**Bulk modulus, Poisson's ratio, lattice parameter a and Young's modulus for a set of crystals of space group Pmc2_1**

Using UPET 0.3.1 with PET-OMat-S+D3(BJ), we calculated the bulk modulus, Poisson's ratio, lattice parameter a and Young's modulus of 9 crystals of space group Pmc2_1. Here are the numbers.

| crystal | bulk modulus (GPa) | Poisson's ratio | a (Å) | Young's modulus (GPa) |
|---|---|---|---|---|
| SrCa2MgSi2 | 38.53 | 0.2200 | 4.64 | 64.71 |
| W2TeS3 | 57.18 | 0.2239 | 3.24 | 94.73 |
| W2TeSe3 | 51.83 | 0.2372 | 3.34 | 81.71 |
| Sb2SeSI2 | 21.63 | 0.2720 | 4.07 | 29.59 |
| Ti2NiPtSi2 | 192.88 | 0.2760 | 3.70 | 259.20 |
| GaInSb2 | 44.26 | 0.2863 | 4.47 | 56.76 |
| Bi2SeSCl2 | 23.42 | 0.3186 | 3.98 | 25.49 |
| SbAs3Se6 | 27.26 | 0.3369 | 3.80 | 26.68 |
| Hg2SeS | 50.58 | 0.3770 | 4.27 | 37.35 |

As a rule of thumb for this table, the higher the bulk modulus, the higher the Young's modulus, although the trend is not strict. For Hg2SeS against SrCa2MgSi2 it works the other way: the higher bulk modulus belongs to Hg2SeS (50.58 GPa against 38.53 GPa), but the Young's modulus of Hg2SeS is lower (37.35 GPa against 64.71 GPa). Among the 5 crystals that contain selenium, the mean Young's modulus comes to 40.16 GPa. The other crystals reach a mean of 118.85 GPa. Looking at the Young's modulus, Ti2NiPtSi2 comes out on top with 259.20 GPa, and Bi2SeSCl2 comes last with 25.49 GPa.